The table lists the density and band gap of 14 crystals of space group Cm, calculated with PBEsol in Quantum ESPRESSO. Mean atomic masses are obtained from the chemical formula, not from the calculations.

```json
[
  {"crystal": "V2W2B3C", "mean atomic mass (u)": 64, "density (g/cm³)": 11.36, "band gap (eV)": 0.00},
  {"crystal": "TaNb4N5", "mean atomic mass (u)": 62, "density (g/cm³)": 9.72, "band gap (eV)": 0.00},
  {"crystal": "Hg4TeSe2S", "mean atomic mass (u)": 140, "density (g/cm³)": 7.92, "band gap (eV)": 0.00},
  {"crystal": "Hg4TeSeS2", "mean atomic mass (u)": 134, "density (g/cm³)": 7.82, "band gap (eV)": 0.00},
  {"crystal": "InBiO3", "mean atomic mass (u)": 74, "density (g/cm³)": 7.76, "band gap (eV)": 2.09},
  {"crystal": "Sn2Sb2Te4Se", "mean atomic mass (u)": 119, "density (g/cm³)": 6.28, "band gap (eV)": 0.00},
  {"crystal": "VW2MoO10", "mean atomic mass (u)": 48, "density (g/cm³)": 6.27, "band gap (eV)": 0.00},
  {"crystal": "Cr5Te5S3", "mean atomic mass (u)": 76, "density (g/cm³)": 5.90, "band gap (eV)": 0.00},
  {"crystal": "YSc3GaInN6", "mean atomic mass (u)": 41, "density (g/cm³)": 5.81, "band gap (eV)": 1.07},
  {"crystal": "Zn6Te5Se", "mean atomic mass (u)": 92, "density (g/cm³)": 5.69, "band gap (eV)": 1.05},
  {"crystal": "AlGa3In2As6", "mean atomic mass (u)": 76, "density (g/cm³)": 5.18, "band gap (eV)": 0.18},
  {"crystal": "La2ScAlO6", "mean atomic mass (u)": 45, "density (g/cm³)": 4.92, "band gap (eV)": 3.12},
  {"crystal": "Sc2AlGa3P3N3", "mean atomic mass (u)": 38, "density (g/cm³)": 4.01, "band gap (eV)": 1.30},
  {"crystal": "MgVAsO6", "mean atomic mass (u)": 27, "density (g/cm³)": 3.62, "band gap (eV)": 2.22}
]
```

As a tendency, the density is lower for the crystals with a larger band gap. The tendency fails for InBiO3 and AlGa3In2As6. Although InBiO3 has the larger band gap, 2.09 eV against 0.18 eV, its density of 7.76 g/cm³ is higher than the 5.18 g/cm³ of AlGa3In2As6. Averaged over the 3 crystals that contain aluminium, the density is 4.70 g/cm³, compared with 7.10 g/cm³ for the rest.